## Effective electron mass and formation energy of crystals of space group Cm that contain sulfur

The table lists effective electron mass and formation energy for 18 crystals of space group Cm that contain sulfur. All values were calculated with r2SCAN in VASP.

| crystal | electron mass (mₑ) | formation energy (eV/atom) |
|---|---|---|
| Hf4TeSe2S5 | 0.284 | -1.64 |
| Zn4Cd2TeSe2S3 | 0.142 | -0.76 |
| Sc2AlGaS6 | 0.428 | -1.51 |
| MgCd5S6 | 0.182 | -0.94 |
| Cd3TeSeS | 0.109 | -0.68 |
| Cd6TeSe4S | 0.103 | -0.72 |
| Cd5PbS6 | 0.313 | -0.72 |
| Zn3HgSe2S2 | 0.122 | -0.70 |
| Mg3Zn2HgSe2S4 | 0.212 | -1.12 |
| Mg3Zn2Se2S3 | 0.222 | -1.30 |
| Zn4Cd2Te2SeS3 | 0.142 | -0.70 |
| GeBi2Te2S2 | 0.167 | -0.15 |
| Mg4ZnHgSe2S4 | 0.243 | -1.24 |
| ZnCd3S4 | 0.166 | -0.83 |
| Al3GaS6 | 0.483 | -1.12 |
| Li4Nb4SO7 | 2.215 | -2.45 |
| Ta2Nb4S15 | 0.636 | -0.86 |
| Na2HgSnSe3S | 0.171 | -0.74 |

The effective electron mass and the formation energy tend to move in opposite directions. Crystals with a larger effective electron mass mostly have a lower formation energy. Cd5PbS6 goes against this trend. Its effective electron mass is larger than that of MgCd5S6, 0.313 mₑ against 0.182 mₑ. Yet its formation energy is higher, -0.72 eV/atom against -0.94 eV/atom. At the top of the effective electron mass range is Li4Nb4SO7, with 2.215 mₑ. At the bottom is Cd6TeSe4S, with 0.103 mₑ.